Here you find calculated density and volume per atom for 7 crystals that contain aluminium. The method is PET-MAD-S 1.6, and the program is UPET. The mean atomic mass does not come from the calculations. You can get it from the formula alone.

```
crystal     structure  density (g/cm³)  volume per atom (Å³)  mean atomic mass (u)
Al5SbAs4        I-4m2              3.8                24.167                  55.6
Al3Cu          I4/mmm              4.1                14.549                  36.1
Al2GaAs3         Imm2              4.2                22.894                  58.1
Sc3Al2N5         R-3m              4.3                10.052                  25.9
Al8Cu2PtRu       C222              5.8                15.227                  53.3
Cr4AlGaC2       P-6m2              6.3                10.881                  41.1
NbAlN2           R-3m              6.5                 9.503                  37.0
```

Compare the volume per atom and mean atomic mass columns. Mostly, where the volume per atom is larger, the mean atomic mass is higher too. The trend is not strict. For Al5SbAs4 the volume per atom is 24.167 Å³, for Al2GaAs3 it is 22.894 Å³. So Al5SbAs4 has the larger volume per atom. But the mean atomic mass of Al5SbAs4 (55.6 u) is lower than that of Al2GaAs3 (58.1 u). The volume per atom is largest for Al5SbAs4 (24.167 Å³) and smallest for NbAlN2 (9.503 Å³).